Listed here are 11 crystals of two elements with their elastic constant C12 and shear modulus. These are calculated values, obtained with MACE-MPA-0 in MACE, not measurements.

| crystal | structure | C12 (GPa) | shear modulus (GPa) |
|---|---|---|---|
| MoSi2 | I4/mmm | 166.2 | 174.53 |
| FeRu | CsCl type | 186.5 | 93.94 |
| GaPt3 | Cu3Au type | 184.9 | 63.81 |
| CuPt8 | I4/mmm | 175.6 | 62.99 |
| ZrMo2 | cubic Laves | 136.2 | 62.04 |
| HfC | zinc blende | 124.1 | 48.22 |
| ThAl3 | P6_3/mmc | 75.7 | 42.35 |
| MgF2 | fluorite | 15.4 | 40.23 |
| YSb | rock salt | 18.1 | 35.41 |
| Si7Sn3 | R3m | 53.7 | 31.53 |
| SiSe2 | P3_221 | 16.4 | 15.12 |

Of the crystals listed, MoSi2 has the highest shear modulus, at 174.53 GPa, and SiSe2 has the lowest shear modulus, at 15.12 GPa. As a rule, crystals with a higher shear modulus also have a higher elastic constant C12, though the tendency is not strict. MoSi2 and GaPt3 show an exception. The shear modulus is higher for MoSi2 (174.53 GPa, against 63.81 GPa for GaPt3), yet the elastic constant C12 of MoSi2 is lower: 166.2 GPa against 184.9 GPa.